Listed below are estimated Vickers hardness, bulk modulus and elastic constant C33 of 7 crystals that contain antimony. All values were calculated with SevenNet-0 using SevenNet.

| crystal | structure | estimated Vickers hardness (GPa) | bulk modulus (GPa) | C33 (GPa) |
|---|---|---|---|---|
| AlGa3In2Sb6 | P3m1 | 2.05 | 40 | 65.14 |
| GaIn3Sb2P2 | R3m | 2.41 | 42 | 72.01 |
| In7Sb2P5 | R3m | 2.36 | 44 | 74.16 |
| Ga7Sb2P5 | R3m | 3.51 | 61 | 107.46 |
| Al4SbAs2P | R3m | 3.98 | 65 | 114.52 |
| Al7Sb2P5 | R3m | 4.19 | 72 | 120.71 |
| B2SbAs | P-4m2 | 7.68 | 122 | 169.00 |

Here elastic constant C33 follows bulk modulus without exception: both give the same order. Mean elastic constant C33: 70.44 GPa for the 3 crystals that contain indium, 127.92 GPa for the others. At the ends of the elastic constant C33 range stand AlGa3In2Sb6, with 65.14 GPa, and B2SbAs, with 169.00 GPa. The elastic constant C33 falls at every step of Al7Sb2P5 120.71 GPa, Ga7Sb2P5 107.46 GPa, In7Sb2P5 74.16 GPa, where a single element is replaced by the next one down its group. Whether every crystal here can actually be made is not shown by calculations of this kind. Some exist only on paper.